The table below lists density, minimum direct gap and effective hole mass for 10 crystals that contain tin, calculated with r2SCAN in VASP 6.6.1. Unlike the other columns, mean atomic mass follows from the formula and was not calculated.

| crystal | density (g/cm³) | mean atomic mass (u) | minimum direct gap (eV) | hole mass (mₑ) |
|---|---|---|---|---|
| In2Sn3O6 (I4/mmm) | 6.584 | 62 | 0.40 | 0.66 |
| WSnO5 (C2) | 7.607 | 55 | 2.83 | 3.12 |
| CdCu2SnS4 (I-42m) | 4.761 | 61 | 0.31 | 0.21 |
| Ba3Sn2 (P4_32_12) | 5.373 | 130 | 0.79 | 0.86 |
| Ca2ZrSnS6 (P2_1/c) | 3.600 | 48 | 1.01 | 0.63 |
| SnSbPS6 (R3) | 3.923 | 52 | 0.77 | 0.57 |
| MgZnSn2O6 (R3) | 6.264 | 42 | 2.60 | 1.88 |
| HfSnPb2O6 (P4mm) | 9.622 | 81 | 3.10 | 0.69 |
| Sn2Pb3Te4Se (R3m) | 7.350 | 145 | 0.54 | 0.11 |
| Ge5SnTeSe5 (P3m1) | 5.541 | 84 | 0.61 | 0.45 |

Sorting by effective hole mass roughly sorts by minimum direct gap as well, with a larger effective hole mass usually meaning a larger minimum direct gap. In2Sn3O6 and SnSbPS6 do not fit the tendency. The effective hole mass of In2Sn3O6 is larger (0.66 mₑ against 0.57 mₑ), while its minimum direct gap is smaller (0.40 eV against 0.77 eV). A further exception is MgZnSn2O6 against HfSnPb2O6. MgZnSn2O6 has 1.88 mₑ for effective hole mass and HfSnPb2O6 has 0.69 mₑ, so MgZnSn2O6 has the larger effective hole mass, while the minimum direct gap of MgZnSn2O6 (2.60 eV) is smaller than that of HfSnPb2O6 (3.10 eV). For the 4 entries that contain oxygen, the average effective hole mass comes to 1.59 mₑ, and for the remainder to 0.47 mₑ.